This table holds calculated Debye temperature and Young's modulus for 13 crystals that contain zirconium. The calculations used PET-OMat-S as implemented in UPET.

\begin{tabular}{lrrr}
\hline
crystal & structure & elastic Debye temperature (K) & Young's modulus (GPa) \\
\hline
ZrSiO4 & C2 & 398 & 73.4 \\
ZrMn2SnO6 & R3 & 513 & 184.9 \\
Zr3Te2Se & Cmcm & 316 & 136.4 \\
ZrHf2CN2 & P3m1 & 529 & 372.7 \\
ZrFe2Ge2 & I4/mmm & 348 & 137.3 \\
ZrHf3N4 & C2/m & 487 & 341.7 \\
ZrAg & R-3m & 182 & 49.7 \\
BaSrZr2O6 & Fm-3m & 540 & 226.5 \\
Zr2HfCN2 & C2/m & 580 & 367.3 \\
ZrTiC2 & P4/nmm & 760 & 384.1 \\
ZrHf6TiN8 & Fm-3m & 498 & 348.8 \\
Zr2W2C3 & R3m & 437 & 269.0 \\
ZrTiMo2O8 & C222 & 415 & 113.0 \\
\hline
\end{tabular}

For ZrTiC2 the Debye temperature is 760 K, the highest Debye temperature listed. For ZrAg it is 182 K, the lowest Debye temperature listed. A higher Young's modulus mostly goes with a higher Debye temperature in this table. ZrHf6TiN8 has a higher Young's modulus than BaSrZr2O6 (348.8 GPa against 226.5 GPa). Its Debye temperature is nevertheless lower: 498 K against 540 K. Averaged over the 4 crystals that contain carbon, the Debye temperature is 576 K. Averaged over the others, it is 411 K.